For 14 crystals of two elements, I calculated the density, formation energy and volume per atom with PBEsol, using VASP. The values are collected below.

| crystal | density (g/cm³) | formation energy (eV/atom) | volume per atom (Å³) |
|---|---|---|---|
| MgS (P4_2/mnm) | 2.0 | -1.39 | 23.493 |
| TaFe (Cmmm) | 13.9 | 0.01 | 14.120 |
| Ru2Si (P6_3/mmc) | 9.8 | -0.19 | 13.018 |
| Cs2Se (P6_3/mmc) | 4.8 | -1.05 | 39.654 |
| GaIn2 (Cmmm) | 7.2 | 0.04 | 23.036 |
| In2O3 (P-4m2) | 6.5 | -1.33 | 14.106 |
| Si3C (P-4m2) | 2.7 | 0.24 | 14.576 |
| WN (P6_3/mmc) | 16.4 | -0.41 | 10.019 |
| La3Pt (P6_3/mmc) | 9.2 | -0.38 | 27.512 |
| Fe5Ni2 (C2/m) | 8.6 | 0.07 | 10.912 |
| Sb2Te3 (Immm) | 6.8 | -0.01 | 30.602 |
| AgAu (NiAs type) | 12.6 | 0.23 | 20.055 |
| V4Ag5 (I4/mmm) | 8.9 | 0.21 | 15.333 |
| CaSm (P4/mmm) | 4.2 | 0.08 | 37.697 |

The formation energy ranges from -1.39 eV/atom for MgS to 0.24 eV/atom for Si3C. I see no clear relation between the formation energy and the density in this table.